## Films with (010) faces: work function and density of states near the Fermi level

This file covers 15 films with (010) faces. Their work function and density of states near the Fermi level are results of calculations with LDA in VASP, not measured values. Before the present calculations, each structure was relaxed with PBE.

| crystal | crystal structure | film | work function (eV) | DOS within 0.2 eV of the Fermi level (states/eV per atom) |
|---|---|---|---|---|
| ZrSi(010) | Pnma | 7.6 Å | 3.8 | 0.49 |
| MgAl2(010) | Cmmm | 12.6 Å | 4.0 | 0.49 |
| Ti2Al3Co(010) | – | 12 Å, Co at the surface | 4.1 | 1.00 |
| TiSi(010) | Pnma | 9.1 Å | 4.2 | 0.61 |
| Ti2Al3Ir(010) | – | 12 Å, Ir at the surface | 4.4 | 0.80 |
| Co2CuAuSi4(010) | – | 12 Å, Au at the surface | 4.6 | 0.53 |
| W3MoSi8(010) | Cmmm | 3.9 Å | 4.7 | 1.16 |
| W2SiGe3(010) | Amm2 | 9.4 Å | 4.7 | 0.58 |
| HfTiSi4(010) | Amm2 | 7.2 Å | 4.7 | 0.73 |
| TaMo4(010) | Fmmm | 9.1 Å | 4.9 | 0.88 |
| NbW(010) | Cmmm | 18.2 Å | 4.9 | 0.75 |
| Ni2SiGe(010) | Pmn2_1 | 16.2 Å | 4.9 | 0.45 |
| TiWO4(010) | Cmmm | 3.5 Å | 5.1 | 0.79 |
| Cu2GeSe3(010) | Imm2 | 5.9 Å | 5.2 | 0.27 |
| PdPtSi2(010) | Pmc2_1 | 6.1 Å | 5.2 | 0.48 |

Within the present data, the density of states near the Fermi level gives little indication of the work function. The mean work function is 4.2 eV for the 3 crystals that contain aluminium and 4.7 eV for the rest of the table.